Listed below are 13 crystals that contain molybdenum with their volume per atom and density of states near the Fermi level, all calculated with r2SCAN using VASP 6.6.1.

```
crystal                volume per atom (Å³)  DOS within 0.2 eV of the Fermi level (states/eV per atom)
ZrTi2MoC4 (C2/m)                      10.87                                                      0.330
Zr2HfMoN4 (Pmm2)                      11.49                                                      0.339
NbMoN2 (Imm2)                         10.47                                                      0.362
MoB (Cmcm)                            10.33                                                      0.419
AlWMo2 (P4_2/mmc)                     15.24                                                      0.426
NbMo3N4 (P2/m)                        10.20                                                      0.469
WMo3 (R-3m)                           15.77                                                      0.519
HfTi2MoSi4 (Pmmm)                     15.15                                                      0.522
TaCo3Ru3Mo (P4mm)                     12.95                                                      0.777
NbMoSiC (R3m)                         13.63                                                      0.820
Pd3W2MoSi3 (I4mm)                     14.45                                                      0.820
PtMo (P-3m1)                          15.63                                                      0.996
PtMoSi (half-Heusler)                 17.06                                                      1.251
```

Most crystals with a larger volume per atom also show a higher density of states near the Fermi level. Zr2HfMoN4 and NbMo3N4 are one exception to this tendency: Zr2HfMoN4 has the larger volume per atom (11.49 Å³ against 10.20 Å³), yet its density of states near the Fermi level is lower (0.339 states/eV per atom against 0.469 states/eV per atom). The tendency likewise fails for AlWMo2 and TaCo3Ru3Mo. With 15.24 Å³, AlWMo2 exceeds TaCo3Ru3Mo (12.95 Å³) in volume per atom, yet the density of states near the Fermi level of AlWMo2 (0.426 states/eV per atom) is lower than that of TaCo3Ru3Mo (0.777 states/eV per atom). The density of states near the Fermi level ranges from 0.330 states/eV per atom for ZrTi2MoC4 to 1.251 states/eV per atom for PtMoSi.